**Results on formation energy, product of resistivity and mean free path and lattice parameter b for crystals of space group Fmm2**

Calculations with PBEsol in VASP have now been completed for 7 crystals of space group Fmm2, and the table presents the resulting formation energy, product of resistivity and mean free path and lattice parameter b. The column for mean atomic mass requires no calculation, since it is determined by the formula.

```
crystal   formation energy (eV/atom)  resistivity × mean free path (×10⁻¹⁶ Ω m²)   b (Å)  mean atomic mass (u)
V3WSi2                       −0.4206                                        9.97  8.1445                 65.47
V3MoSi2                      −0.4521                                        9.97  8.1272                 50.82
Ta3NbSi2                     −0.6087                                       18.68  8.6823                115.32
ZrTa3Si2                     −0.6392                                       13.62  8.8685                115.04
HfTa3Si2                     −0.6426                                       14.27  8.8435                129.58
TiTa3Si2                     −0.6505                                       13.99  8.6733                107.81
Zr3WSi2                      −0.6623                                       14.60  8.7905                 85.61
```

Along TiTa3Si2 13.99 ×10⁻¹⁶ Ω m², ZrTa3Si2 13.62 ×10⁻¹⁶ Ω m², HfTa3Si2 14.27 ×10⁻¹⁶ Ω m², where a single element descends its group, the product of resistivity and mean free path rises at some steps and falls at others. In general, the larger the product of resistivity and mean free path, the higher the mean atomic mass, with some exceptions. This does not hold for Zr3WSi2 and ZrTa3Si2. The product of resistivity and mean free path is 14.60 ×10⁻¹⁶ Ω m² for Zr3WSi2 and 13.62 ×10⁻¹⁶ Ω m² for ZrTa3Si2, while the mean atomic mass is 85.61 u and 115.04 u, so the mean atomic mass of Zr3WSi2 is lower. A distinction can be drawn between the 4 crystals that contain tantalum, with a mean product of resistivity and mean free path of 15.14 ×10⁻¹⁶ Ω m², and the rest, with 11.51 ×10⁻¹⁶ Ω m².